**Elastic constant C11, Debye temperature and longitudinal speed of sound of crystals of space group P3m1**

We calculated the elastic constant C11, Debye temperature and longitudinal speed of sound of 17 crystals of space group P3m1 with MACE-MPA-0, using MACE, and collect the values below.

\begin{tabular}{lrrr}
\hline
crystal & C11 (GPa) & elastic Debye temperature (K) & longitudinal speed of sound (km/s) \\
\hline
CrMoN2 & 565 & 738 & 8.7 \\
Ta3Nb3V2N8 & 554 & 528 & 6.9 \\
GaAlP2 & 147 & 449 & 6.8 \\
TaAlN2 & 340 & 427 & 6.2 \\
Mg4GeSnO8 & 141 & 445 & 6.1 \\
NiRh2Ru & 466 & 456 & 6.1 \\
Mg3Zn4CdO8 & 167 & 399 & 5.9 \\
Al7Si7Ge2 & 60 & 270 & 5.5 \\
AlB2Sb2As & 163 & 347 & 5.4 \\
MgCd2Co3O6 & 161 & 309 & 5.4 \\
MnFe2Ni & 259 & 437 & 5.3 \\
LuInO3 & 256 & 263 & 4.7 \\
Al4Ni3Cu3Ag2 & 221 & 281 & 4.7 \\
AlIn2As2P & 106 & 265 & 4.6 \\
MgZn5TeS5 & 85 & 264 & 4.5 \\
CuAgIrMo & 258 & 272 & 4.2 \\
Cd2TeSe & 54 & 159 & 3.1 \\
\hline
\end{tabular}

The longitudinal speed of sound spans from 3.1 km/s for Cd2TeSe to 8.7 km/s for CrMoN2. The longitudinal speed of sound and the Debye temperature tend to move together. Where the longitudinal speed of sound is higher, the Debye temperature is mostly higher too. An exception appears between LuInO3 (longitudinal speed of sound 4.7 km/s, Debye temperature 263 K) and CuAgIrMo (longitudinal speed of sound 4.2 km/s, Debye temperature 272 K). The longitudinal speed of sound is higher for LuInO3, but its Debye temperature is lower. Crystals that contain nitrogen (3 in the table) reach a mean longitudinal speed of sound of 7.3 km/s, compared with 5.2 km/s for the rest.